This table covers 13 films with (001) faces. It gives their ionisation energy, electron affinity and band gap, calculated with LDA. The program was CP2K. The crystal structures were relaxed beforehand with a different method, PBE.

```
crystal       crystal structure              film  ionisation energy (eV)  electron affinity (eV)  band gap (eV)
Si2Ge(001)                 C2/m  13.5 Å, H-capped                   4.272                     3.6            0.7
AgCl(001)             rock salt             8.4 Å                   5.943                     5.1            0.8
KSbSe2(001)                P2/c             6.3 Å                   5.104                     4.1            1.0
Si(001)                    C2/m  11.1 Å, H-capped                   4.957                     3.9            1.1
Sc4InN5(001)               I4/m             9.1 Å                   4.365                     3.3            1.1
MgZnO2(001)            I4_1/amd             8.6 Å                   4.979                     3.8            1.2
AlGaS3(001)                C2/m            20.6 Å                   6.520                     5.3            1.2
Ge(001)                P4_32_12   5.3 Å, H-capped                   4.874                     3.1            1.8
ZrTiO4(001)                P2/c             7.7 Å                   6.513                     4.2            2.3
KIO4(001)                I4_1/a            13.0 Å                   7.881                     5.3            2.6
TiO2(001)                P2_1/c             7.5 Å                   7.955                     5.2            2.7
NaVO3(001)                 C2/c             8.4 Å                   6.752                     3.9            2.8
PbSeO3(001)              P2_1/m             6.4 Å                   6.153                     2.6            3.6
```

The band gap ranges from 0.7 eV for Si2Ge(001) to 3.6 eV for PbSeO3(001). As a rule, the ionisation energy is higher where the band gap is larger. The rule is not strict. Not every pair fits. For Ge(001) the band gap is 1.8 eV and the ionisation energy is 4.874 eV. For AgCl(001) they are 0.8 eV and 5.943 eV. The ionisation energy of Ge(001) is lower, although its band gap is larger. Split the table. The 6 crystals that contain oxygen average 2.5 eV in band gap. The others average 1.1 eV.